In VASP 6.6.1, with PBE, the mean nearest-neighbour distance, Fermi velocity and formation energy were calculated for 14 crystals of space group P4/mmm, and the table reports the results.

```json
[
  {"crystal": "Al3Cu", "mean nearest-neighbour distance (Å)": 2.67, "mean Fermi velocity (×10⁵ m/s)": 11.11, "formation energy (eV/atom)": -0.101},
  {"crystal": "GeSb", "mean nearest-neighbour distance (Å)": 2.93, "mean Fermi velocity (×10⁵ m/s)": 11.75, "formation energy (eV/atom)": 0.230},
  {"crystal": "GaAgTeSe", "mean nearest-neighbour distance (Å)": 2.85, "mean Fermi velocity (×10⁵ m/s)": 7.90, "formation energy (eV/atom)": -0.163},
  {"crystal": "Ti2ZnPt", "mean nearest-neighbour distance (Å)": 2.74, "mean Fermi velocity (×10⁵ m/s)": 2.78, "formation energy (eV/atom)": -0.518},
  {"crystal": "Ti2SiGe", "mean nearest-neighbour distance (Å)": 2.74, "mean Fermi velocity (×10⁵ m/s)": 3.76, "formation energy (eV/atom)": -0.467},
  {"crystal": "GaCuTeSe", "mean nearest-neighbour distance (Å)": 2.74, "mean Fermi velocity (×10⁵ m/s)": 7.02, "formation energy (eV/atom)": -0.143},
  {"crystal": "Fe2PdIr", "mean nearest-neighbour distance (Å)": 2.62, "mean Fermi velocity (×10⁵ m/s)": 3.04, "formation energy (eV/atom)": -0.024},
  {"crystal": "SiH2Se", "mean nearest-neighbour distance (Å)": 1.87, "mean Fermi velocity (×10⁵ m/s)": 6.48, "formation energy (eV/atom)": 0.238},
  {"crystal": "Hf3Mn", "mean nearest-neighbour distance (Å)": 2.83, "mean Fermi velocity (×10⁵ m/s)": 2.87, "formation energy (eV/atom)": -0.038},
  {"crystal": "Nb2FeRu", "mean nearest-neighbour distance (Å)": 2.69, "mean Fermi velocity (×10⁵ m/s)": 3.20, "formation energy (eV/atom)": -0.164},
  {"crystal": "HfMoN2", "mean nearest-neighbour distance (Å)": 2.22, "mean Fermi velocity (×10⁵ m/s)": 4.82, "formation energy (eV/atom)": -0.936},
  {"crystal": "CrMoC2", "mean nearest-neighbour distance (Å)": 2.12, "mean Fermi velocity (×10⁵ m/s)": 3.73, "formation energy (eV/atom)": 0.109},
  {"crystal": "La2CuSi", "mean nearest-neighbour distance (Å)": 3.18, "mean Fermi velocity (×10⁵ m/s)": 3.38, "formation energy (eV/atom)": -0.336},
  {"crystal": "TiWN2", "mean nearest-neighbour distance (Å)": 2.15, "mean Fermi velocity (×10⁵ m/s)": 6.18, "formation energy (eV/atom)": -0.778}
]
```

For these crystals, knowing the Fermi velocity says little about the formation energy. The Fermi velocity ranges from 2.78 ×10⁵ m/s for Ti2ZnPt to 11.75 ×10⁵ m/s for GeSb. Consider Ti2SiGe and CrMoC2: the Fermi velocities are nearly equal, 3.76 ×10⁵ m/s and 3.73 ×10⁵ m/s, but the formation energies are -0.467 eV/atom and 0.109 eV/atom.